### Overview of electron affinity and band gap in films that contain magnesium

Each of the 16 films that contain magnesium in the table was calculated with PBEsol in GPAW 26.7.0, and the columns give the resulting electron affinity and band gap.

| crystal | crystal structure | film | electron affinity (eV) | band gap (eV) |
|---|---|---|---|---|
| MgHf2O5(001) | Cmcm | 15.5 Å | 1.7 | 3.7 |
| LaMg2TaO6(11-20) | R-3 | 5.6 Å | 2.5 | 3.5 |
| MgSiN2(110) | I-42d | 14.7 Å | 2.6 | 2.8 |
| MgS(001) | rock salt | 10.4 Å | 2.7 | 2.9 |
| Mg2CdO3(110) | I4/mmm | 8.9 Å | 3.2 | 1.4 |
| MgTe(11-20) | wurtzite | 20.5 Å | 3.4 | 2.5 |
| MgCdS2(11-20) | P3m1 | 6.1 Å | 3.7 | 2.6 |
| MgZn2Te3(11-20) | P3m1 | 6.5 Å | 3.7 | 1.7 |
| Mg6SiGe2(001) | Immm | 20.2 Å | 3.8 | 0.2 |
| Mg3HgTe3S(11-20) | P3m1 | 8.9 Å | 3.8 | 1.7 |
| MgSnPbSe3(11-20) | P3m1 | 6.2 Å | 4.2 | 0.3 |
| Mg3ZnCd2O6(100) | – | 13 Å, Cd at the surface | 4.3 | 0.5 |
| MgSiAs2(11-20) | P3m1 | 8.0 Å | 4.3 | 0.6 |
| MgZn2O3(001) | Immm | 18.0 Å | 4.8 | 1.0 |
| MgSn2O5(001) | Cmcm | 10.2 Å | 5.6 | 1.0 |
| MgAs2O6(100) | P4_2/mnm | 4.5 Å | 5.8 | 2.6 |

The electron affinity ranges from 1.7 eV for MgHf2O5(001) to 5.8 eV for MgAs2O6(100). Most crystals with a larger band gap show a smaller electron affinity, although the pattern is not strict. MgAs2O6(100) has a larger band gap than Mg6SiGe2(001) (2.6 eV against 0.2 eV), yet its electron affinity is larger: 5.8 eV against 3.8 eV.